**Calculated volume per atom, formation energy and minimum direct gap of crystals that contain oxygen**

The following table gives volume per atom, formation energy and minimum direct gap for each of 17 crystals that contain oxygen, as calculated at the PW91 level in GPAW. PW91 usually gives volumes slightly larger than measured ones, and therefore densities that are slightly too low.

| crystal | structure | volume per atom (Å³) | formation energy (eV/atom) | minimum direct gap (eV) |
|---|---|---|---|---|
| HfSiO4 | F-43m | 23.7 | -3.03 | 4.79 |
| TiSiO4 | F-43m | 21.0 | -2.90 | 4.24 |
| LuYO3 | P3m1 | 13.3 | -3.54 | 4.15 |
| YScO3 | P3m1 | 12.5 | -3.53 | 3.96 |
| AlGaO3 | Cm | 10.5 | -2.42 | 2.93 |
| SnSiO4 | F-43m | 22.8 | -1.98 | 2.85 |
| Sc2CdO4 | spinel | 13.2 | -2.90 | 2.82 |
| Y2ScAlO6 | P4/mmm | 11.5 | -3.17 | 2.63 |
| Ba2SrO3 | P-3m1 | 20.4 | -2.59 | 2.47 |
| AlGaIn2O6 | P-6m2 | 11.7 | -2.00 | 1.89 |
| HfSiO4 | Cmmm | 10.5 | -2.88 | 1.80 |
| MoTeO6 | P4mm | 13.8 | -1.35 | 1.34 |
| AlInCu2O4 | P-3m1 | 12.2 | -1.52 | 1.29 |
| GeO2 | rutile | 9.7 | -1.63 | 1.15 |
| TiSiO4 | Cmmm | 9.4 | -2.77 | 1.11 |
| In2CdO4 | spinel | 14.3 | -1.47 | 1.01 |
| WMoO6 | P4mm | 14.4 | -2.10 | 0.16 |

There is a general tendency for the formation energy to be lower in crystals whose minimum direct gap is larger. An exception is found in SnSiO4 and HfSiO4 (Cmmm). The minimum direct gap is 2.85 eV for SnSiO4 and 1.80 eV for HfSiO4 (Cmmm), so SnSiO4 has the larger minimum direct gap, while its formation energy, -1.98 eV/atom, is higher than that of HfSiO4 (Cmmm), -2.88 eV/atom. Although SnSiO4 and Sc2CdO4 are very close in minimum direct gap, at 2.85 eV and 2.82 eV, their values of the formation energy, -1.98 eV/atom and -2.90 eV/atom, are clearly apart.